Calculated mean nearest-neighbour distance, density of states near the Fermi level and density of crystals of space group F-43m

Listed here are 17 crystals of space group F-43m together with their mean nearest-neighbour distance, density of states near the Fermi level and density. The calculations used r2SCAN as implemented in GPAW 26.7.0. Unlike the other columns, the mean atomic mass needs no calculation beyond the formula.

```
crystal     mean nearest-neighbour distance (Å)  DOS within 0.2 eV of the Fermi level (states/eV per atom)  mean atomic mass (u)  density (g/cm³)
Be5Au                                      2.28                                                        0.1                 40.34             7.01
Li2InCd                                    2.91                                                        0.2                 60.28             5.29
Li2GaAu                                    2.68                                                        0.3                 70.14             7.85
LiInAuSn                                   2.98                                                        0.4                109.36             8.88
HfInIrRu                                   2.79                                                        0.1                146.65            14.61
Li2PdSb                                    2.75                                                        0.3                 60.52             6.25
NaNbSnBiO6                                 2.18                                                        0.2                 53.96             6.30
InAuPdSb                                   2.98                                                        0.7                134.99            10.95
Li2AlPt                                    2.61                                                        0.3                 58.99             7.14
Li2GaIr                                    2.58                                                        0.3                 68.96             8.68
LiMgPdSb                                   2.82                                                        0.1                 64.86             6.23
TiAlCo4                                    2.44                                                        1.1                 51.76             7.36
KNbCdWO6                                   2.12                                                        0.3                 52.42             7.04
LuYAgOs                                    2.99                                                        0.5                140.49            11.36
LiAu5                                      2.89                                                        0.2                165.30            14.22
Li2InAu                                    2.81                                                        0.3                 81.42             7.90
TaAlNiAg                                   2.69                                                        0.5                 93.62            10.34
```

HfInIrRu and Li2InCd mark the two ends of the range in density, with 14.61 g/cm³ and 5.29 g/cm³. Crystals with a higher mean atomic mass mostly have a higher density as well.

Compare LiMgPdSb with TiAlCo4. LiMgPdSb has the higher mean atomic mass, 64.86 u against 51.76 u, and still its density of 6.23 g/cm³ is lower than the 7.36 g/cm³ of TiAlCo4. The lower density of LiMgPdSb comes entirely from the space its atoms occupy. Its volume per atom is 17.29 Å³, compared with 11.68 Å³ for TiAlCo4, and this more than offsets its heavier atoms.